Calculations with r2SCAN in VASP 6.6.1 gave the band gap and volume per atom listed here. The table holds 16 crystals that contain barium. Unlike the other columns, the mean atomic mass is not computed. The formula gives it.

| crystal | structure | band gap (eV) | mean atomic mass (u) | volume per atom (Å³) |
|---|---|---|---|---|
| BaIBr | half-Heusler | 4.56 | 114.7 | 43.9 |
| Ba3Ta2ZnO9 | P-3m1 | 3.94 | 65.6 | 13.8 |
| Ba2CaWO6 | Fm-3m | 3.24 | 59.5 | 14.9 |
| BaSrZrTiO6 | P4mm | 2.30 | 46.0 | 13.5 |
| Ba2ScNbO6 | P4/mmm | 0.88 | 50.9 | 14.1 |
| Ba3SrCu4O8 | Cm | 0.00 | 55.1 | 16.0 |
| BaCuO2 | Cmmm | 0.00 | 58.2 | 15.3 |
| BaNb2PbO6 | I4/mmm | 0.00 | 62.6 | 13.6 |
| BaGa2H2 | P-3m1 | 0.00 | 55.8 | 17.5 |
| BaPb3 | Cu3Au type | 0.00 | 189.7 | 33.3 |
| BaCaPd4Bi4 | I4/mmm | 0.00 | 143.9 | 26.6 |
| Ba2ScHfO6 | Fm-3m | 0.00 | 59.4 | 14.6 |
| Ba2TaSbO6 | P4/mmm | 0.00 | 67.3 | 15.1 |
| Ba2AuSbTe4 | Pmmm | 0.00 | 138.0 | 37.7 |
| Ba2Ag2CS | P-6m2 | 0.00 | 89.1 | 23.9 |
| Ba2ZnWSe6 | Fm-3m | 0.00 | 99.8 | 26.2 |

BaIBr has the largest volume per atom, at 43.9 Å³. BaSrZrTiO6 has the smallest, at 13.5 Å³. As a rule, a higher mean atomic mass comes with a larger volume per atom. The rule is not strict. The tendency does not hold for Ba3Ta2ZnO9 and Ba3SrCu4O8. The mean atomic mass is 65.6 u for Ba3Ta2ZnO9 and 55.1 u for Ba3SrCu4O8. The volume per atom is 13.8 Å³ for Ba3Ta2ZnO9 and 16.0 Å³ for Ba3SrCu4O8, so smaller for Ba3Ta2ZnO9. Consider the 9 crystals that contain oxygen. On average their volume per atom is 14.5 Å³. The remaining crystals average 29.9 Å³. A caveat: calculations of this kind cannot tell us if every crystal here can be made. Some are known only on paper.